In the unnamed code, with revPBE, the minimum direct gap and volume per atom were calculated for 9 crystals of two elements, and the table reports the results.

```
crystal           minimum direct gap (eV)  volume per atom (Å³)
MgTe (NiAs type)                     1.75                 27.33
TiO2 (P4_2/mnm)                      1.87                 10.84
CaTe (rock salt)                     2.73                 33.73
CaSe (rock salt)                     3.11                 27.27
HfO2 (fluorite)                      3.79                 11.21
HfO2 (rutile)                        3.93                 13.05
HfO2 (Pbca)                          4.04                 12.01
HfO2 (P4_2/nmc)                      4.78                 11.64
SiO2 (C222_1)                        5.65                 16.16
```

Among these crystals, CaTe has the largest volume per atom, at 33.73 Å³, while TiO2 has the smallest, at 10.84 Å³. The minimum direct gap gives no clear indication of the volume per atom here.